### Table of crystals of space group P-3m1 with maximum zone-centre phonon frequency without LO shift, minimum optical phonon frequency and mean nearest-neighbour distance

The table lists maximum zone-centre phonon frequency without LO shift, minimum optical phonon frequency and mean nearest-neighbour distance for 14 crystals of space group P-3m1. I calculated all values with r2SCAN in the unnamed code.

| crystal | max. phonon at Γ, no LO shift (cm⁻¹) | min. optical phonon at Γ (cm⁻¹) | mean nearest-neighbour distance (Å) |
|---|---|---|---|
| ScAlIn2O4 | 644.34 | 44.59 | 2.0815 |
| K2RhF6 | 586.19 | 57.60 | 2.1164 |
| K2IrF6 | 608.81 | 52.57 | 2.1343 |
| BaSr2Zr3O9 | 819.98 | -127.52 | 2.2439 |
| MgBe2As2 | 485.92 | 104.15 | 2.3889 |
| Rh3Si2 | 365.33 | 176.39 | 2.4038 |
| Ba2SrF6 | 323.51 | 59.86 | 2.5789 |
| NbAl2Ru3 | 328.66 | 176.55 | 2.6029 |
| Al5Cu | 342.72 | 24.73 | 2.6934 |
| CuPd3Sn4 | 205.10 | 66.60 | 2.7044 |
| GaIn2SbAs2 | 150.39 | 49.62 | 2.8057 |
| Nb2W | 215.16 | 148.33 | 2.8101 |
| SrCd2As2 | 165.22 | 61.57 | 2.8200 |
| Sn3Te2Se | 141.02 | -49.52 | 3.1054 |

The maximum zone-centre phonon frequency without LO shift and the minimum optical phonon frequency show no clear connection here.

Negative values in the table stand for imaginary frequencies. Where one appears, I take the structure to be unstable in this form.